Calculated change in volume per atom and gap between filled and empty levels of carbon-doped crystals

The table lists change in volume per atom and gap between filled and empty levels for 10 carbon-doped crystals. All values were calculated with PBEsol in Quantum ESPRESSO.

| crystal | crystal structure | defect | change in volume (%) | gap between filled and empty levels (eV) |
|---|---|---|---|---|
| GaIn3N4 | P3m1 | C-doped, cell of 32 atoms | 0.40 | 0.00 |
| BaSrBrN | R3m | C-doped, cell of 28 atoms | 1.36 | 0.21 |
| GaN | wurtzite | C-doped, −0.75% biaxial strain in the (0001) plane, cell of 36 atoms | 0.54 | 0.00 |
| Sr2NCl | R-3m | C-doped, +1% biaxial strain in the (0001) plane, cell of 28 atoms | 0.33 | 0.20 |
| Sc2AlN3 | P-3m1 | C-doped, cell of 24 atoms | 1.09 | 0.00 |
| AlBN2 | P-4m2 | C-doped, cell of 32 atoms | 0.86 | 0.52 |
| LaBN2 | P-1 | C-doped, cell of 24 atoms | 0.80 | 0.54 |
| GaInAsP | Pmm2 | C-doped, cell of 32 atoms | -3.02 | 0.00 |
| Si | diamond | C-doped, cell of 32 atoms | -3.93 | 0.40 |
| Y2Sc3N5 | Immm | C-doped, cell of 30 atoms | 0.79 | 0.00 |

Knowing the change in volume per atom of a crystal here says little about its gap between filled and empty levels.